Listed below are 16 crystals of two elements with their formation energy and mean nearest-neighbour distance. These are calculated values, obtained with PET-MAD-S 1.6 in UPET 0.3.1.

| crystal | formation energy (eV/atom) | mean nearest-neighbour distance (Å) |
|---|---|---|
| SiC5 (P3m1) | 0.3697 | 1.584 |
| Ag3Sn (Pmmn) | 0.0261 | 2.958 |
| Si11Ge (P3m1) | 0.0176 | 2.361 |
| TaNb (P4/mmm) | −0.0006 | 2.869 |
| WMo6 (Fmmm) | −0.0008 | 2.737 |
| TcN (zinc blende) | −0.0299 | 1.977 |
| MgZn (C2/m) | −0.0776 | 2.740 |
| HfSi (P6_3/mmc) | −0.1572 | 2.618 |
| OsSe2 (Pa-3) | −0.2871 | 2.492 |
| NbAs2 (C2/m) | −0.6075 | 2.610 |
| AlRu (CsCl type) | −0.7110 | 2.581 |
| Zr5Sb4 (P6_3/mcm) | −0.7920 | 2.923 |
| Hf3C2 (P6_3/mmc) | −0.8012 | 2.248 |
| TaP (I4_1md) | −1.0131 | 2.526 |
| CsF (rock salt) | −2.8794 | 3.009 |
| BeF2 (P6_222) | −3.5160 | 1.545 |

I see no clear relation between the mean nearest-neighbour distance and the formation energy in this table. The formation energy ranges from −3.5160 eV/atom for BeF2 to 0.3697 eV/atom for SiC5.